The 11 oxygen interstitials in the table were treated with PBE in VASP 6.6.1, and their maximum gap near the Fermi level, maximum shift of a host atom and defect formation energy are given as calculated.

| crystal | crystal structure | defect | max. gap near the Fermi level (eV) | max. shift of a host atom (Å) | defect formation energy (eV) |
|---|---|---|---|---|---|
| SiO2 | P4_2/mnm | O interstitial, −3.6% biaxial strain in the (001) plane, cell of 25 atoms | 5.29 | 0.679 | 9.96 |
| MgO | R-3m | O interstitial, −2.4% biaxial strain in the (111) plane, cell of 33 atoms | 4.76 | 0.688 | 8.38 |
| ZrO2 | rutile | O interstitial, cell of 25 atoms | 3.65 | 0.586 | 6.45 |
| Ga4GeO8 | C2/m | O interstitial, cell of 27 atoms | 1.40 | 0.936 | 2.13 |
| Sc2AlInO6 | R3 | O interstitial, cell of 41 atoms | 3.20 | 0.644 | 2.00 |
| LuYTa2O8 | C2 | O interstitial, cell of 25 atoms | 3.58 | 0.556 | 1.53 |
| SrTi2PbO6 | Pmm2 | O interstitial, cell of 31 atoms | 2.20 | 0.781 | 1.14 |
| Li4TiO4 | Cmcm | O interstitial, cell of 37 atoms | 3.78 | 0.739 | 0.99 |
| Si3Ge3N8 | R3 | O interstitial, cell of 29 atoms | 2.43 | 0.549 | 0.81 |
| Sc4InN5 | C2/m | O interstitial, cell of 31 atoms | 1.12 | 0.633 | 0.79 |
| B2SbAs | P-4m2 | O interstitial, cell of 33 atoms | 0.71 | 0.483 | −0.96 |

Crystals with a larger maximum gap near the Fermi level tend to have a higher defect formation energy as well. Compared with the O interstitial in Ga4GeO8, the O interstitial in Li4TiO4 has a larger maximum gap near the Fermi level (3.78 eV against 1.40 eV) but a lower defect formation energy (0.99 eV against 2.13 eV), contrary to the trend. The maximum gap near the Fermi level is 3.65 eV for the O interstitial in ZrO2 and 3.58 eV for the O interstitial in LuYTa2O8, nearly equal, whereas the defect formation energy is clearly different at 6.45 eV and 1.53 eV respectively. The smallest maximum gap near the Fermi level, 0.71 eV, belongs to the O interstitial in B2SbAs, and the largest, 5.29 eV, to the O interstitial in SiO2. The 8 crystals that contain oxygen have a mean maximum gap near the Fermi level of 3.48 eV, the others one of 1.42 eV.

Energies are for neutral defects, with the pure elements as the source and sink of exchanged atoms.